Work function, density of states near the Fermi level, surface energy and mean nearest-neighbour distance, films that contain sulfur

The table lists work function, density of states near the Fermi level, surface energy and mean nearest-neighbour distance for 7 films that contain sulfur. All values are calculated with LDA in CP2K.

<table>
<tr><th>crystal</th><th>crystal structure</th><th>film</th><th>work function (eV)</th><th>DOS within 0.2 eV of the Fermi level (states/eV per atom)</th><th>surface energy (J/m²)</th><th>mean nearest-neighbour distance (Å)</th></tr>
<tr><td>Cd2SeS(110)</td><td>P4/mmm</td><td>8.3 Å</td><td>5.268</td><td>0.17</td><td>0.45</td><td>2.687</td></tr>
<tr><td>TiMo2S4(010)</td><td>C2/m</td><td>6.3 Å</td><td>4.954</td><td>0.79</td><td>1.39</td><td>2.324</td></tr>
<tr><td>TlNi2S2(101)</td><td>I4/mmm</td><td>10.7 Å</td><td>4.972</td><td>0.86</td><td>0.67</td><td>2.299</td></tr>
<tr><td>CoSbS(100)</td><td>Pmn2_1</td><td>9.1 Å</td><td>4.949</td><td>0.72</td><td>1.39</td><td>2.222</td></tr>
<tr><td>NiS(11-20)</td><td>R3m</td><td>14.1 Å</td><td>5.228</td><td>0.41</td><td>1.04</td><td>2.170</td></tr>
<tr><td>CuS2(001)</td><td>Pa-3</td><td>11.4 Å</td><td>5.237</td><td>0.47</td><td>0.44</td><td>2.137</td></tr>
<tr><td>Al2CS(11-20)</td><td>R3m</td><td>5.1 Å</td><td>3.658</td><td>0.24</td><td>1.08</td><td>1.886</td></tr>
</table>

Of all entries, Cd2SeS(110) has the largest work function and Al2CS(11-20) the smallest work function, with 5.268 eV and 3.658 eV. Surface energy tends to fall as work function rises in this table. TiMo2S4(010) and Al2CS(11-20) go against this. TiMo2S4(010) has the larger work function (4.954 eV against 3.658 eV) but a higher surface energy (1.39 J/m² against 1.08 J/m²).